We consider 15 films with (001) faces. Their surface energy, band gap and work function were calculated at the r2SCAN level with GPAW and are listed in the table.

```
crystal	crystal structure	film	surface energy (J/m²)	band gap (eV)	work function (eV)
Zr2Cu(001)	I4/mmm	22.1 Å	2.29	0.00	3.80
BaPtGe(001)	P2_13	13.5 Å	0.95	0.00	2.90
Cd3Se2S(001)	Immm	5.9 Å	0.68	0.00	5.08
SbO2(001)	C2/c	6.5 Å	1.80	0.00	6.58
YSb(001)	rock salt	12.2 Å	0.60	0.00	4.05
ZrN(001)	rock salt	13.7 Å	1.56	0.00	2.11
CuS2(001)	Pa-3	8.6 Å	0.32	0.00	5.28
K(001)	bcc	13.0 Å	0.12	0.00	2.13
La(001)	fcc	5.1 Å	0.73	0.00	2.64
TaC(001)	rock salt	4.4 Å	1.83	0.00	3.12
WMo(001)	Imma	4.4 Å	3.07	0.00	4.52
RhRu(001)	C2/m	16.5 Å	2.67	0.00	4.97
NiGe(001)	Pnma	11.5 Å	1.60	0.00	4.56
GaAu(001)	Pnma	6.3 Å	0.90	0.00	4.16
LaC2(001)	I4/mmm	9.8 Å	0.91	0.00	3.92
```

The surface energy does not follow the work function in any evident way here. The work function hardly distinguishes ZrN(001) from K(001), with 2.11 eV and 2.13 eV. Their surface energies, however, are 1.56 J/m² and 0.12 J/m².